Densities of states near the Fermi level in a set of crystals of two elements

The densities of states near the Fermi level shown here for 16 crystals of two elements were obtained by calculation, with PBEsol+SOC as the method and Elk as the program. Before these calculations, the structures had been relaxed with a different method, r2SCAN. Unlike the other columns, the mean atomic mass needs no calculation beyond the chemical formula.

```json
[
  {"crystal": "ScN", "structure": "rock salt", "DOS within 0.2 eV of the Fermi level (states/eV per atom)": 0.03, "mean atomic mass (u)": 29.48},
  {"crystal": "InN", "structure": "rock salt", "DOS within 0.2 eV of the Fermi level (states/eV per atom)": 0.08, "mean atomic mass (u)": 64.41},
  {"crystal": "LaB6", "structure": "Pm-3m", "DOS within 0.2 eV of the Fermi level (states/eV per atom)": 0.13, "mean atomic mass (u)": 29.11},
  {"crystal": "TiC", "structure": "rock salt", "DOS within 0.2 eV of the Fermi level (states/eV per atom)": 0.15, "mean atomic mass (u)": 29.94},
  {"crystal": "Sn2C", "structure": "antifluorite", "DOS within 0.2 eV of the Fermi level (states/eV per atom)": 0.27, "mean atomic mass (u)": 83.14},
  {"crystal": "AuSn", "structure": "NiAs type", "DOS within 0.2 eV of the Fermi level (states/eV per atom)": 0.34, "mean atomic mass (u)": 157.84},
  {"crystal": "TaAl", "structure": "P4/mmm", "DOS within 0.2 eV of the Fermi level (states/eV per atom)": 0.34, "mean atomic mass (u)": 103.97},
  {"crystal": "Cu2C", "structure": "antifluorite", "DOS within 0.2 eV of the Fermi level (states/eV per atom)": 0.50, "mean atomic mass (u)": 46.37},
  {"crystal": "TlSe", "structure": "P6_3/mmc", "DOS within 0.2 eV of the Fermi level (states/eV per atom)": 0.51, "mean atomic mass (u)": 141.68},
  {"crystal": "InP", "structure": "rock salt", "DOS within 0.2 eV of the Fermi level (states/eV per atom)": 0.55, "mean atomic mass (u)": 72.90},
  {"crystal": "CaHg", "structure": "CsCl type", "DOS within 0.2 eV of the Fermi level (states/eV per atom)": 0.63, "mean atomic mass (u)": 120.33},
  {"crystal": "BaHg", "structure": "CsCl type", "DOS within 0.2 eV of the Fermi level (states/eV per atom)": 0.70, "mean atomic mass (u)": 168.96},
  {"crystal": "PtW2", "structure": "fluorite", "DOS within 0.2 eV of the Fermi level (states/eV per atom)": 1.28, "mean atomic mass (u)": 187.59},
  {"crystal": "NiW2", "structure": "fluorite", "DOS within 0.2 eV of the Fermi level (states/eV per atom)": 1.28, "mean atomic mass (u)": 142.12},
  {"crystal": "La2As", "structure": "I4/mmm", "DOS within 0.2 eV of the Fermi level (states/eV per atom)": 1.32, "mean atomic mass (u)": 117.58},
  {"crystal": "La2Sb", "structure": "I4/mmm", "DOS within 0.2 eV of the Fermi level (states/eV per atom)": 1.40, "mean atomic mass (u)": 133.19}
]
```

As a rule, though not a strict one, the crystals with a higher mean atomic mass are also those with a higher density of states near the Fermi level. One exception is AuSn compared with La2As. Although the mean atomic mass of AuSn is higher, at 157.84 u against 117.58 u, its density of states near the Fermi level of 0.34 states/eV per atom is lower than the 1.32 states/eV per atom of La2As. Averaged over the 3 crystals that contain lanthanum, the density of states near the Fermi level comes to 0.95 states/eV per atom. For the remaining crystals the mean is 0.51 states/eV per atom. By mean atomic mass alone, TlSe (141.68 u) and NiW2 (142.12 u) are hard to tell apart. Their densities of states near the Fermi level, 0.51 states/eV per atom and 1.28 states/eV per atom, are clearly different.